Calculated with PET-OMat-S in UPET 0.3.1: volume per atom and elastic constant C33 of 16 crystals of space group P-31m.

| crystal | volume per atom (Å³) | C33 (GPa) |
|---|---|---|
| Pd2Ir7 | 14.65 | 524 |
| Mn2Ir7 | 14.13 | 502 |
| Al2MoO6 | 9.55 | 386 |
| Nb6CN2 | 13.96 | 360 |
| Ti2N | 12.30 | 347 |
| Pd2Pt7 | 15.52 | 307 |
| CrP2O6 | 9.40 | 240 |
| In2MoO6 | 12.22 | 234 |
| Tl2MoO6 | 13.25 | 196 |
| NiAs2O6 | 10.22 | 187 |
| La2MoO6 | 14.88 | 173 |
| PdAs2O6 | 11.11 | 161 |
| PbAs2O6 | 13.26 | 147 |
| CaRh2O6 | 12.99 | 84 |
| CdSn2Cl6 | 29.19 | 39 |
| CdPb2Cl6 | 30.09 | 37 |

524 GPa for Pd2Ir7 is the highest elastic constant C33 listed. The lowest is 37 GPa, for CdPb2Cl6. Sorting by elastic constant C33 does not bring out any clear order in volume per atom.